The data set covers 10 crystals that contain aluminium. Their mean nearest-neighbour distance, formation energy and density are computed values, from PET-OMat-S calculations run in UPET 0.3.1. The column giving mean atomic mass is obtained from each formula and is not an outcome of the calculations.

\begin{tabular}{lrrrr}
\hline
crystal & mean nearest-neighbour distance (Å) & mean atomic mass (u) & formation energy (eV/atom) & density (g/cm³) \\
\hline
Ga3AlN4 (Cm) & 1.94 & 37 & -0.7512 & 5.288 \\
AlGa5N6 (P31m) & 1.94 & 38 & -0.6754 & 5.502 \\
Cr2AlB2 (Cmmm) & 2.02 & 31 & -0.4531 & 5.377 \\
Y3AlN4 (P3m1) & 2.13 & 44 & -1.4174 & 4.433 \\
Sc4AlGaIn4N10 (Pm) & 2.23 & 44 & -0.7443 & 6.241 \\
AlIn2SbP2 (P3m1) & 2.53 & 73 & -0.2104 & 4.458 \\
Al4CuRh (Cmmm) & 2.53 & 46 & -0.3682 & 4.560 \\
TiAl3Ni2 (P4/mmm) & 2.55 & 41 & -0.5871 & 5.096 \\
Ta4Al8CuPt3 (Immm) & 2.76 & 99 & -0.2350 & 10.369 \\
TaAl (CsCl type) & 2.79 & 104 & 0.0803 & 10.309 \\
\hline
\end{tabular}

Across the set, formation energy ranges from -1.4174 eV/atom for Y3AlN4 to 0.0803 eV/atom for TaAl. Sorting the table by formation energy shows that the mean nearest-neighbour distance is mostly larger where the formation energy is higher, though not in every case. The trend does not hold for AlGa5N6 and Y3AlN4. Although AlGa5N6 has the higher formation energy of the two (-0.6754 eV/atom versus -1.4174 eV/atom), its mean nearest-neighbour distance of 1.94 Å is smaller than that of Y3AlN4 (2.13 Å). Taking only the 4 crystals that contain nitrogen, the mean formation energy comes to -0.8971 eV/atom. The other crystals give a mean of -0.2956 eV/atom.